## Calculated shortest interatomic distances for crystals of space group Cmce

Using the unnamed code with PBEsol, we computed the shortest interatomic distances of 7 crystals of space group Cmce. The table gives the values. Unlike the other columns, the mean atomic mass followed directly from the formula.

| crystal | mean atomic mass (u) | shortest distance (Å) |
|---|---|---|
| La2CuO4 | 57.91 | 1.90 |
| CoSn3 | 103.77 | 2.67 |
| B | 10.81 | 1.76 |
| Ca2RuO4 | 35.03 | 1.91 |
| CoGe2 | 68.06 | 2.44 |
| Ga | 69.72 | 2.48 |
| P | 30.97 | 2.23 |

CoSn3 came out with the largest shortest interatomic distance, 2.67 Å, while B had the smallest shortest interatomic distance, 1.76 Å. Crystals with a higher mean atomic mass mostly had a larger shortest interatomic distance as well, though not in every case. An exception to this was found in La2CuO4 compared with P: 57.91 u against 30.97 u for the mean atomic mass, which is higher for La2CuO4, but 1.90 Å against 2.23 Å for the shortest interatomic distance, which is smaller for La2CuO4.